Crystals of three elements: Fermi velocity and maximum zone-centre phonon frequency without LO shift

I calculated the Fermi velocity and maximum zone-centre phonon frequency without LO shift of 8 crystals of three elements with PBE, using VASP, and collected the results in the table below. Note on the mean atomic mass: it is derived from the formula, not from the calculations.

```
crystal     structure  mean Fermi velocity (×10⁵ m/s)  max. phonon at Γ, no LO shift (cm⁻¹)  mean atomic mass (u)
TaWGe2         P4/mmm                            4.74                                   257                   128
ScTlGe   half-Heusler                            4.18                                   154                   107
IrMoSi   half-Heusler                            3.72                                   284                   105
TaCo2Rh        P4/mmm                            2.98                                   247                   100
Sc2PdPt       Heusler                            5.62                                   241                    98
CdCu2Sn         P-6m2                            9.42                                   225                    90
LiAl2Ni       Heusler                            9.31                                   473                    30
LiZnB2          P-6m2                           10.40                                  1291                    23
```

I find the highest Fermi velocity for LiZnB2 (10.40 ×10⁵ m/s) and the lowest Fermi velocity for TaCo2Rh (2.98 ×10⁵ m/s). The Fermi velocity and the mean atomic mass tend to run against each other: where the Fermi velocity is higher, the mean atomic mass is mostly lower.

Compare TaWGe2 with TaCo2Rh. With 4.74 ×10⁵ m/s against 2.98 ×10⁵ m/s, TaWGe2 has a higher Fermi velocity, yet its mean atomic mass of 128 u is higher than the 100 u of TaCo2Rh. CdCu2Sn and LiAl2Ni show how far apart the mean atomic mass can be at nearly equal Fermi velocity: 9.42 ×10⁵ m/s and 9.31 ×10⁵ m/s for the Fermi velocity, 90 u and 30 u for the mean atomic mass.